This table gives calculated change in volume per atom and maximum atomic spin moment for 12 point defects in crystals that contain tin. The calculations used PBEsol and were run in the unnamed code.

```
crystal     crystal structure                      defect  change in volume (%)  max. spin moment of an atom (μB)
SnO2                   rutile                     12.5% P                 13.39                             0.515
SnS2                    Fd-3m                    6.25% Cu                 −1.52                             0.246
Cd2SnO4                  Pbam  Ag-doped, cell of 28 atoms                  0.11                             0.377
MnSnO3                    R3c  Ge-doped, cell of 40 atoms                 −1.77                             3.915
Ni4CuAuSn2               R-3m  Fe-doped, cell of 32 atoms                  0.36                             2.157
Cu2ZnSnSe4              I-42m  Mo-doped, cell of 40 atoms                 −1.11                             1.237
MgSnO3                    R-3                    12.5% Al                 −1.77                             0.126
GeSnSeS3                   P1  As-doped, cell of 36 atoms                 −1.32                             0.267
SiGeSnN4                   Pm                     6.25% C                  1.38                             0.407
Nb2FePtSn2              I-42d  Tl-doped, cell of 24 atoms                  0.44                             0.361
Ca2SnO4                  Pbam  As-doped, cell of 28 atoms                  6.26                             0.443
MnCo2Sn               Heusler                      25% Ga                 −3.25                             3.263
```

At 13.39 %, SnO2 with 12.5% P has the largest change in volume per atom in the table, and MnCo2Sn with 25% Ga, at −3.25 %, has the smallest. Knowing the maximum atomic spin moment of a crystal in this table gives little indication of its change in volume per atom. The 5 crystals that contain oxygen have a mean change in volume per atom of 3.24 %, compared with −0.72 % for the rest.